Table entries give the band gap and volume per atom for 12 crystals of four elements. These values come from SCAN calculations carried out in VASP.

| crystal | structure | band gap (eV) | volume per atom (Å³) |
|---|---|---|---|
| VCo2PtSi2 | P2_1/m | 0.00 | 11.83 |
| AlGa3SbP3 | R3m | 0.00 | 22.22 |
| Na2Li4HgPb | P4/mmm | 0.00 | 20.30 |
| GaIn5As3P3 | Cm | 0.42 | 25.91 |
| Al3SbAsP | P3m1 | 0.73 | 24.02 |
| AlGaIn2N4 | I-4 | 1.33 | 12.98 |
| Sc2AlInN4 | Cmmm | 1.33 | 10.95 |
| SiGePbO6 | P2 | 1.85 | 17.57 |
| LiY3Te2S3 | P-62m | 1.89 | 38.50 |
| Mg4SiPbO8 | F-43m | 2.27 | 10.63 |
| CsLuCdSe3 | Cmcm | 2.62 | 30.94 |
| BaZr2PbO6 | Amm2 | 3.96 | 14.73 |

The volume per atom does not follow the band gap in any evident way. A mean volume per atom of 13.34 Å³ is found for the 3 crystals that contain silicon. The rest of the table gives a mean of 22.28 Å³.